### Calculated volume per atom and formation energy of crystals of space group I4/mmm that contain nitrogen

For 8 crystals of space group I4/mmm that contain nitrogen, I ran PBE calculations in the unnamed code and collected the volume per atom and formation energy in the table below.

```
crystal      volume per atom (Å³)  formation energy (eV/atom)
Y2Sc3N5                      12.9                      -1.759
Hf2TiN3                      11.2                      -1.664
Hf2MoN3                      11.3                      -1.176
TiW2N3                       10.3                      -0.468
HfW2N3                       11.0                      -0.365
YGaIn2N4                     12.8                      -0.203
Fe14CoNiN4                   10.8                      -0.033
CaCdAg4I2N2                  20.5                       0.065
```

Of all entries, CaCdAg4I2N2 has the highest formation energy (0.065 eV/atom), while the formation energy of Y2Sc3N5 is lowest (-1.759 eV/atom). For this set, knowing the volume per atom tells you little about the formation energy. A close match in volume per atom does not mean a close formation energy. Y2Sc3N5 and YGaIn2N4 have 12.9 Å³ and 12.8 Å³, but -1.759 eV/atom and -0.203 eV/atom.